# Table of shear modulus, volume per atom and density for crystals that contain strontium

The shear modulus, volume per atom and density given here for 8 crystals that contain strontium are calculated values (PBEsol, VASP). Values of the mean atomic mass were obtained from the formula, not from the calculations.

```
crystal       structure  mean atomic mass (u)  shear modulus (GPa)  volume per atom (Å³)  density (g/cm³)
BaSr          CsCl type                112.48                    6                  55.0             3.40
SrO         zinc blende                 51.81                   14                  21.4             4.02
SrScGeH           P-6m2                 51.55                   31                  20.3             4.23
SrSnTe2          P4/mmm                115.38                   21                  33.9             5.65
BaSrO2            P-6m2                 64.24                   38                  18.2             5.86
Sr2TiPbO6        P4/mmm                 52.63                   82                  13.5             6.48
SrPdTe           I4_1md                107.21                   23                  26.3             6.76
SrHfRu4Si4         C2/m                 78.27                   75                  16.1             8.05
```

For most pairs of crystals in the table, the one with the larger volume per atom has the lower shear modulus. SrSnTe2 and SrO do not follow this trend. SrSnTe2 has the larger volume per atom (33.9 Å³ against 21.4 Å³), but its shear modulus is higher (21 GPa against 14 GPa). The shear modulus ranges from 6 GPa for BaSr to 82 GPa for Sr2TiPbO6. Whether each of these crystals can be made is not determined by these calculations, and some are known only on paper.